The volume per atom and density of 16 crystals of space group P-6m2 were computed with MACE-MPA-0+D3(BJ). MACE was used for all runs, and the table shows the results.

```
crystal    volume per atom (Å³)  density (g/cm³)
B2PN                      11.56              2.4
MgSc2SnO6                 12.08              4.5
YSc2AlO6                  12.39              4.0
BaSrMn2O6                 13.48              5.3
Y5GaN6                    16.09              5.1
YHSe                      16.38              5.7
Mo2SeS3                   18.35              5.5
Mo2Se3S                   19.59              6.5
MgZnSe2                   23.15              4.4
Ga2SeS                    23.53              4.4
Mg2PBr                    23.71              2.8
GaInS2                    24.08              4.3
Y4As2S3                   24.98              4.4
Ga2TeS                    25.90              4.8
Ga2TeSe                   27.04              5.3
AlInTe2                   32.83              5.0
```

Mo2Se3S has the highest density in the table, 6.5 g/cm³. B2PN has the lowest, 2.4 g/cm³. Across these crystals, the volume per atom says little about the density. Density is the mean atomic mass divided by the volume per atom. With mass in u and volume in Å³, multiply by 1.6605 to get g/cm³. Of the crystals in the table, 6 contain selenium. They average 5.3 g/cm³ in density. The remaining crystals average 4.3 g/cm³.